## Crystals that contain oxygen: minimum direct gaps

Calculated minimum direct gaps are given for 13 crystals that contain oxygen, using PBEsol as implemented in SIESTA. Prior to these calculations, the geometries were relaxed using r2SCAN. Unlike the other columns, the mean atomic mass comes from the formula alone.

| crystal | mean atomic mass (u) | minimum direct gap (eV) |
|---|---|---|
| TiO2 (Pbcn) | 27 | 2.65 |
| NaNbO3 (R3c) | 33 | 2.78 |
| ScZnGaO4 (R3m) | 35 | 2.46 |
| NbGaO4 (C2/m) | 38 | 3.74 |
| LuVO4 (I4_1/a) | 48 | 2.52 |
| NaLaSn2O6 (Imm2) | 50 | 2.07 |
| LaLuSc2O6 (I-42m) | 50 | 3.37 |
| BaSrHfTiO6 (F-43m) | 55 | 2.41 |
| LaZrNO2 (Pmma) | 55 | 1.28 |
| Hf2TiO6 (P-3m1) | 56 | 1.97 |
| AlBiO3 (R3c) | 57 | 2.93 |
| BaSrHfSnO6 (F-43m) | 62 | 3.89 |
| BiFeO3 (R3c) | 63 | 0.96 |

- The tabulated values show no consistent link between mean atomic mass and minimum direct gap.
- BaSrHfSnO6 and BiFeO3 have nearly equal mean atomic masses (62 u and 63 u) but clearly different minimum direct gaps (3.89 eV and 0.96 eV).
- Minimum direct gaps range from 0.96 eV for BiFeO3 to 3.89 eV for BaSrHfSnO6.